## How crystals that contain zinc compare in formation energy, elastic constant C33 and c-axis thermal expansion coefficient at 300 K

For 10 crystals that contain zinc, we calculated the formation energy, elastic constant C33 and c-axis thermal expansion coefficient at 300 K. The calculations used PET-OMAD-S and were carried out in UPET.

```
crystal            formation energy (eV/atom)  C33 (GPa)  c-axis thermal expansion coefficient at 300 K (×10⁻⁶/K)
Zn2CdTeSe2 (P3m1)                     -0.5334      95.55                                                     8.10
KZnP (P6_3/mmc)                       -0.4483      42.47                                                    -5.13
K4ZnAs2 (R-3m)                        -0.4232      37.51                                                     6.72
K4ZnAsP (R3m)                         -0.4027      40.76                                                     8.28
ZnTe (wurtzite)                       -0.4011      93.83                                                    11.29
K4ZnP2 (R-3m)                         -0.3837      42.62                                                    15.00
KZnSb (P4/nmm)                        -0.3526      33.60                                                    64.42
SrZn5 (P6/mmm)                        -0.2155     126.65                                                    15.85
ZnGeN2 (R3m)                          -0.1570     308.25                                                     9.27
ZnGeN2 (R-3m)                          0.0449     433.72                                                    12.20
```

In most cases, the crystals with the larger c-axis thermal expansion coefficient at 300 K also show the higher formation energy. Compare K4ZnP2 with ZnGeN2 (R3m). The c-axis thermal expansion coefficient at 300 K is 15.00 ×10⁻⁶/K for K4ZnP2 and 9.27 ×10⁻⁶/K for ZnGeN2 (R3m). The formation energy is -0.3837 eV/atom for K4ZnP2 and -0.1570 eV/atom for ZnGeN2 (R3m). So K4ZnP2 has the larger c-axis thermal expansion coefficient at 300 K but the lower formation energy. KZnSb and ZnGeN2 (R-3m) also go against the trend. KZnSb has the larger c-axis thermal expansion coefficient at 300 K, at 64.42 ×10⁻⁶/K against 12.20 ×10⁻⁶/K. Yet its formation energy of -0.3526 eV/atom is lower than the 0.0449 eV/atom of ZnGeN2 (R-3m). KZnSb has the largest c-axis thermal expansion coefficient at 300 K in the table. The smallest belongs to KZnP.